### Ionisation energy, band gap and electron affinity of films with (010) faces

Below are ionisation energy, band gap and electron affinity for 12 films with (010) faces. The values were computed with HSE06@PBE, using GPAW. The crystal structures were relaxed beforehand with LDA.

```
crystal	crystal structure	film	ionisation energy (eV)	band gap (eV)	electron affinity (eV)
SiO2(010)	Cc	4.3 Å	9.69	7.4	2.3
Ta2O5(010)	Cmmm	6.4 Å	6.80	3.8	3.0
NbAlO4(010)	Cmmm	12.9 Å	8.24	3.6	4.7
SiGeN2O(010)	Cc	5.6 Å	7.20	3.4	3.8
Zn3SeS2(010)	Cc	17.2 Å	6.60	3.4	3.2
HfO2(010)	P2_1/c	10.3 Å	4.74	3.2	1.5
Zn2CdHg2Te5(010)	Cm	4.4 Å	5.55	2.6	3.0
AlGa2In2As5(010)	Cm	8.2 Å	5.39	1.7	3.7
GaAlAs2(010)	Cm	6.0 Å	5.76	1.5	4.2
ZnHg2Te3(010)	–	13 Å, Te at the surface	5.22	1.4	3.8
GeSnTe2(010)	Cm	4.3 Å	4.48	0.8	3.7
LiSbSe2(010)	Cm	8.4 Å	4.90	0.4	4.5
```

As a tendency, band gap is larger in crystals whose ionisation energy is higher. One exception: GaAlAs2(010), with ionisation energy 5.76 eV, has a band gap of 1.5 eV, while HfO2(010), with ionisation energy 4.74 eV, has 3.2 eV. So GaAlAs2(010) has the higher ionisation energy but its band gap is smaller.